The following table holds 13 crystals that contain aluminium together with their transverse speed of sound and elastic constant C12, all calculated by me with EAM in LAMMPS 22 Jul 2025.

```
crystal   structure  transverse speed of sound (km/s)  C12 (GPa)
Al3Co          R-3m                              2.89       55.2
AlFeNi6      P4/mmm                              2.80       56.2
Al5Ni2         R-3m                              3.38       81.9
Al3Cu         P-3m1                              2.74       78.8
Ti2AlCu        P3m1                              2.51       82.8
Al5Ni        P4/mmm                              3.02       56.6
TaAl10Cu        R-3                              2.32       77.6
Al2Cu        I4/mcm                              3.54       92.3
Zr2TiAl      P4/mmm                              2.08       57.6
TaAl6Cu      P4/mmm                              2.18       94.6
AlPt4          I4/m                              1.85      212.1
Al2Cu5Pt       R-3m                              1.68       74.7
AlPtMo6        Pm-3                              3.18      143.3
```

Sorting the crystals by elastic constant C12 does not bring their transverse speed of sound into any recognisable order. In this table Al2Cu has the highest transverse speed of sound, 3.54 km/s, and Al2Cu5Pt the lowest, 1.68 km/s.